The minimum optical phonon frequency, formation energy, maximum zone-centre phonon frequency without LO shift and mean nearest-neighbour distance of 9 crystals that contain magnesium were calculated with PBEsol, using GPAW 26.7.0, and are collected in the table.

\begin{tabular}{lrrrrr}
\hline
crystal & structure & min. optical phonon at Γ (cm⁻¹) & formation energy (eV/atom) & max. phonon at Γ, no LO shift (cm⁻¹) & mean nearest-neighbour distance (Å) \\
\hline
CaMgFeH6 & F-43m & 183 & -0.4795 & 1812.06 & 1.750 \\
MgHgSe2 & P3m1 & 32 & -0.7108 & 269.96 & 2.602 \\
Mg2ZnO3 & I4/mmm & 162 & -2.3043 & 553.76 & 2.107 \\
MgSb2O6 & P-42\_1m & 100 & -1.7118 & 791.38 & 1.936 \\
MgZn2Au & Heusler & 115 & -0.2408 & 250.72 & 2.721 \\
MgZnO2 & R-3m & 167 & -2.0670 & 535.14 & 2.112 \\
Mg2SeS & P-4m2 & 96 & -1.3112 & 325.50 & 2.487 \\
MgSnN2 & R3m & 119 & -0.3159 & 667.37 & 2.043 \\
SrMgTi2O6 & P4mm & 125 & -3.0007 & 799.87 & 1.950 \\
\hline
\end{tabular}

On the whole, the maximum zone-centre phonon frequency without LO shift is lower where the mean nearest-neighbour distance is larger. Compare SrMgTi2O6 with MgSb2O6: the mean nearest-neighbour distance is 1.950 Å and 1.936 Å respectively, so SrMgTi2O6 has the larger mean nearest-neighbour distance, yet its maximum zone-centre phonon frequency without LO shift is higher (799.87 cm⁻¹ against 791.38 cm⁻¹). At 2.721 Å, the mean nearest-neighbour distance of MgZn2Au is the largest in the table. That of CaMgFeH6, 1.750 Å, is the smallest.